For 11 crystals of two elements, the density, maximum zone-centre phonon frequency without LO shift and mean nearest-neighbour distance were calculated with SevenNet-l3i5 using SevenNet 0.13.0, and the results are collected in the following table. The mean atomic mass listed in the table is obtained from the formula, not from the calculations.

| crystal | density (g/cm³) | max. phonon at Γ, no LO shift (cm⁻¹) | mean atomic mass (u) | mean nearest-neighbour distance (Å) |
|---|---|---|---|---|
| GaHg2 (P-62m) | 10.47 | 75 | 156.97 | 3.02 |
| CdSe (wurtzite) | 5.30 | 171 | 95.69 | 2.69 |
| MnPt3 (Cu3Au type) | 17.46 | 197 | 160.04 | 2.78 |
| NiSi (CsCl type) | 6.38 | 199 | 43.39 | 2.45 |
| Mg3S2 (R32) | 2.09 | 250 | 27.41 | 2.66 |
| Sb3S4 (P6_3/m) | 4.48 | 265 | 70.50 | 2.66 |
| TiAl (P4/mmm) | 3.83 | 315 | 37.42 | 2.82 |
| Al5Ni (P4/mmm) | 3.63 | 328 | 32.27 | 2.65 |
| Gd2O3 (P-3m1) | 8.30 | 463 | 72.50 | 2.33 |
| HfB (rock salt) | 11.11 | 503 | 94.65 | 2.42 |
| Cu3N (ReO3 type) | 6.13 | 511 | 51.16 | 1.91 |

In these crystals, a larger mean nearest-neighbour distance generally goes along with a lower maximum zone-centre phonon frequency without LO shift. The trend does not hold for every pair. For TiAl the mean nearest-neighbour distance is 2.82 Å, larger than the 2.45 Å of NiSi, but the maximum zone-centre phonon frequency without LO shift of TiAl is 315 cm⁻¹, which is higher than the 199 cm⁻¹ found for NiSi. At 511 cm⁻¹, the maximum zone-centre phonon frequency without LO shift of Cu3N is highest among these crystals, and at 75 cm⁻¹, that of GaHg2 is lowest. For NiSi and HfB, the mean nearest-neighbour distance takes almost the same value (2.45 Å and 2.42 Å), whereas the maximum zone-centre phonon frequency without LO shift clearly does not (199 cm⁻¹ and 503 cm⁻¹).